## Computed gap between filled and empty levels and maximum atomic spin moment of point defects in crystals that contain silicon

For 7 point defects in crystals that contain silicon I ran PBEsol calculations in VASP 6.6.1. The table gives the resulting gap between filled and empty levels and maximum atomic spin moment.

```
crystal       crystal structure                                                defect  gap between filled and empty levels (eV)  max. spin moment of an atom (μB)
Si2GeSnO8                    C2                            Fe-doped, cell of 48 atoms                                      0.70                               3.1
Si3Ge2                     C2/m  Ge vacancy (next to 1 Ge and 3 Si), cell of 29 atoms                                      0.00                               0.0
Mg2TiSiO6                    R3                            Ga-doped, cell of 40 atoms                                      0.00                               0.1
Si2GeN4                      Pm                                               12.5% C                                      0.00                               0.3
FeSi                      P2_13                                              6.25% Mn                                      0.00                               0.6
SiGe3Sn2N8                   Cm            Sn vacancy (4-fold site), cell of 27 atoms                                      0.02                               0.6
Mg4Si2GeSnN8                 P1     Mg-on-Si antisite (site 2 of 2), cell of 32 atoms                                      0.00                               0.2
```

The gap between filled and empty levels and the maximum atomic spin moment tend to rise together in this table. Of all entries, Fe-doped Si2GeSnO8 has the largest maximum atomic spin moment (3.1 μB) and the Ge vacancy in Si3Ge2 the smallest (0.0 μB). Crystals that contain tin (3 of them) show a mean maximum atomic spin moment of 1.3 μB. The others show 0.2 μB.